**Computed minimum direct gaps of crystals of space group Imm2 that contain arsenic**

For 9 crystals of space group Imm2 that contain arsenic we calculated the minimum direct gaps with GLLB-SC in GPAW, and the table collects the results. The geometry of each crystal comes from an earlier relaxation with PBE. Keep in mind that the mean atomic mass comes from the formula, not from the calculations.

| crystal | minimum direct gap (eV) | mean atomic mass (u) |
|---|---|---|
| Al2GaAs2P | 2.620 | 50.75 |
| B3SbAs2 | 1.792 | 50.67 |
| GaIn2AsP2 | 0.941 | 72.71 |
| AlGa2SbAs2 | 0.612 | 73.01 |
| Al2InAs2P | 2.437 | 58.27 |
| Al3Ga2As5 | 1.969 | 59.50 |
| In3AsP2 | 0.600 | 80.22 |
| AlGa2As2P | 1.914 | 57.87 |
| AlGa2As3 | 1.386 | 65.20 |

The minimum direct gap and the mean atomic mass mostly pull in opposite directions here. Where the minimum direct gap is larger, the mean atomic mass is usually lower. Not every pair fits. For Al2InAs2P the minimum direct gap is 2.437 eV and for B3SbAs2 it is 1.792 eV, so Al2InAs2P is ahead there. Its mean atomic mass, however, is higher: 58.27 u for Al2InAs2P, 50.67 u for B3SbAs2.